## The density of states near the Fermi level and volume per atom of crystals of space group P4/mmm

Calculations with PBEsol, performed in VASP 6.6.1, provide the density of states near the Fermi level and volume per atom of 13 crystals of space group P4/mmm, which are shown in the table.

\begin{tabular}{lrr}
\hline
crystal & DOS within 0.2 eV of the Fermi level (states/eV per atom) & volume per atom (Å³) \\
\hline
TiMoPb2O6 & 0.28 & 12.31 \\
ScPtSn2 & 0.48 & 19.52 \\
LiBi & 0.32 & 22.98 \\
Al4PtRh & 0.42 & 16.98 \\
RbVO2 & 0.97 & 14.33 \\
Na2Mg3P2S & 0.19 & 18.75 \\
Ta3Ru2 & 0.96 & 15.90 \\
Hf2MnCo & 0.58 & 14.94 \\
TlPt5Si & 0.46 & 16.00 \\
LaIn5Ir & 0.33 & 23.57 \\
Ba2HfTaO6 & 0.20 & 13.88 \\
CaHfAg2Sn4 & 0.42 & 21.92 \\
BaNaTi2O6 & 0.50 & 12.05 \\
\hline
\end{tabular}

The highest density of states near the Fermi level in the table belongs to RbVO2 (0.97 states/eV per atom), while Na2Mg3P2S has the lowest (0.19 states/eV per atom). In this table, the density of states near the Fermi level and the volume per atom show no clear relation to each other.